# Crystals of space group P4_2/mnm that contain oxygen: elastic constant C44, elastic constant C33 and lattice parameter a

Below are the elastic constant C44, elastic constant C33 and lattice parameter a for 11 crystals of space group P4_2/mnm that contain oxygen, calculated with PET-OMat-S as implemented in UPET.

| crystal | C44 (GPa) | C33 (GPa) | a (Å) |
|---|---|---|---|
| ZnO | 33.67 | 213 | 5.624 |
| MgO | 48.47 | 201 | 5.564 |
| Ta2PtO6 | 52.15 | 294 | 4.964 |
| Ta2PdO6 | 53.50 | 316 | 4.924 |
| CaTa2O6 | 54.22 | 373 | 4.911 |
| Ta2ZnO6 | 69.30 | 344 | 4.804 |
| HfNb2O6 | 75.33 | 346 | 4.953 |
| ZrO2 | 91.20 | 429 | 4.903 |
| TiO2 | 116.97 | 467 | 4.652 |
| GeO2 | 135.12 | 493 | 4.491 |
| SiO2 | 228.97 | 689 | 4.237 |

As a rough rule in this table, the lattice parameter a is smaller for crystals whose elastic constant C44 is higher, although not every pair follows it. One pair that goes against the trend is HfNb2O6 and CaTa2O6. The elastic constant C44 is 75.33 GPa for HfNb2O6 and 54.22 GPa for CaTa2O6, while the lattice parameter a is 4.953 Å and 4.911 Å, so the lattice parameter a of HfNb2O6 is larger despite its higher elastic constant C44. Looking at the lattice parameter a, the extremes are ZnO at 5.624 Å and SiO2 at 4.237 Å.